For 20 crystals that contain platinum I ran r2SCAN calculations in VASP. The table shows the resulting density and mean nearest-neighbour distance. The average atomic mass is fixed by the formula, so it doesn't depend on the calculations.

| crystal | structure | mean atomic mass (u) | density (g/cm³) | mean nearest-neighbour distance (Å) |
|---|---|---|---|---|
| Cs2Pd2PtSe4 | Fmmm | 109.96 | 6.15 | 2.7696 |
| Al3Pt | P-6m2 | 69.01 | 7.36 | 2.6511 |
| Ni2PdPtSi2Ge2 | Pm | 77.54 | 9.10 | 2.3559 |
| Al3NiPtRh | P4mm | 72.94 | 9.23 | 2.5440 |
| NiPtSi2 | Pm | 77.49 | 9.50 | 2.3276 |
| PtSnO2 | R-3m | 86.45 | 9.77 | 2.0865 |
| PdPtSiGe | Pmc2_1 | 100.55 | 10.69 | 2.4604 |
| HfPtSi2 | Pmn2_1 | 107.44 | 11.61 | 2.5802 |
| PtBi2 | CdI2 type | 204.35 | 12.24 | 2.7712 |
| NiPtGe | Pmn2_1 | 108.80 | 12.78 | 2.3693 |
| Al2PtIr | P-3m1 | 110.32 | 13.15 | 2.5854 |
| SrPt2 | cubic Laves | 159.26 | 13.23 | 2.9269 |
| Cu2Pt | P-3m1 | 107.39 | 13.67 | 2.5523 |
| MnNi6Pt5 | P4/mmm | 115.21 | 14.72 | 2.5939 |
| Nb3Pt4 | I4/mmm | 151.29 | 15.14 | 2.7264 |
| AgPt | CsCl type | 151.48 | 15.45 | 2.7654 |
| Hf3Pt | P6_3/mmc | 182.64 | 15.51 | 2.8972 |
| YbPdPt4 | Cmmm | 176.63 | 16.43 | 2.7210 |
| NiPtW2 | Pmm2 | 155.36 | 17.99 | 2.6871 |
| TaPt3 | Pmmn | 191.55 | 20.33 | 2.7787 |

The density ranges from 6.15 g/cm³ for Cs2Pd2PtSe4 up to 20.33 g/cm³ for TaPt3. In general, the density and the mean atomic mass go up together here. Where the density is higher, the mean atomic mass tends to be higher too. It doesn't hold for every pair. For Nb3Pt4 I get a density of 15.14 g/cm³ and a mean atomic mass of 151.29 u, for PtBi2 a density of 12.24 g/cm³ and a mean atomic mass of 204.35 u, so Nb3Pt4 has the higher density but its mean atomic mass is lower. The volume per atom explains it. For PtBi2 it is 27.723 Å³, compared with 16.595 Å³ for Nb3Pt4, and that more than makes up for the heavier atoms of PtBi2. I get a mean density of 9.91 g/cm³ for the 3 crystals that contain aluminium and 13.19 g/cm³ for all others.